The following table reports calculated lattice parameter a and density for 9 crystals with the Heusler structure. The calculations were made with SevenNet-0, and SevenNet was used throughout. The values of mean atomic mass are taken from the formula of each crystal and were not calculated.

| crystal | a (Å) | mean atomic mass (u) | density (g/cm³) |
|---|---|---|---|
| GaPt2Re | 6.315 | 162 | 17.04 |
| MnGaPt2 | 6.228 | 129 | 14.16 |
| NbWMo2 | 6.414 | 117 | 11.80 |
| MnGaPd2 | 6.205 | 84 | 9.38 |
| MnGaCo2 | 5.724 | 61 | 8.59 |
| MnGaNi2 | 5.794 | 61 | 8.27 |
| LiMnPd2 | 6.133 | 69 | 7.91 |
| VCo2Si | 5.673 | 49 | 7.16 |
| VMn2Al | 5.820 | 47 | 6.33 |

Of the crystals in the table, NbWMo2 has the largest lattice parameter a, at 6.414 Å, and VCo2Si the smallest, at 5.673 Å. As a rule, the mean atomic mass and the lattice parameter a rise together in this table, although individual crystals may depart from this. Compare MnGaCo2 and VMn2Al: the mean atomic mass is higher for MnGaCo2 (61 u against 47 u), whereas the lattice parameter a of MnGaCo2 is smaller (5.724 Å against 5.820 Å). This does not follow the tendency. A steady rise in the lattice parameter a is seen as one element moves down its group: MnGaNi2 5.794 Å, MnGaPd2 6.205 Å, MnGaPt2 6.228 Å.